## Table of work function and density of states near the Fermi level for films that contain silicon

For each of 8 films that contain silicon the table gives work function and density of states near the Fermi level from revPBE calculations run in SIESTA 5.4.2. Structures were relaxed beforehand with PBEsol.

| crystal | crystal structure | film | work function (eV) | DOS within 0.2 eV of the Fermi level (states/eV per atom) |
|---|---|---|---|---|
| CoNiSi4(101) | P4/mmm | 9.2 Å | 4.89 | 0.2 |
| Rh3Si2(0001) | P-3m1 | 10.1 Å | 4.24 | 0.5 |
| TiSiGe(001) | P2/c | 4.2 Å | 3.47 | 0.5 |
| Hf2TiNbSi4(100) | – | 7 Å, Nb at the surface | 3.57 | 0.7 |
| TaWMo2Si8(010) | Cmm2 | 11.8 Å | 4.28 | 0.4 |
| TiVSi2Ge2(100) | C2 | 8.3 Å | 4.02 | 0.6 |
| PtIrSiGe(010) | P2_1/m | 7.2 Å | 4.49 | 0.5 |
| Si4GeC(010) | Imm2 | 3.7 Å | 4.53 | 0.4 |

Crystals with a higher density of states near the Fermi level tend to have a smaller work function. An exception: TiVSi2Ge2(100) has a higher density of states near the Fermi level than TiSiGe(001) (0.6 states/eV per atom against 0.5 states/eV per atom), yet its work function is larger (4.02 eV against 3.47 eV).

Crystals that contain titanium (3 in the table) average 3.69 eV in work function, while the others average 4.49 eV. The largest work function belongs to CoNiSi4(101), at 4.89 eV, and the smallest work function to TiSiGe(001), at 3.47 eV.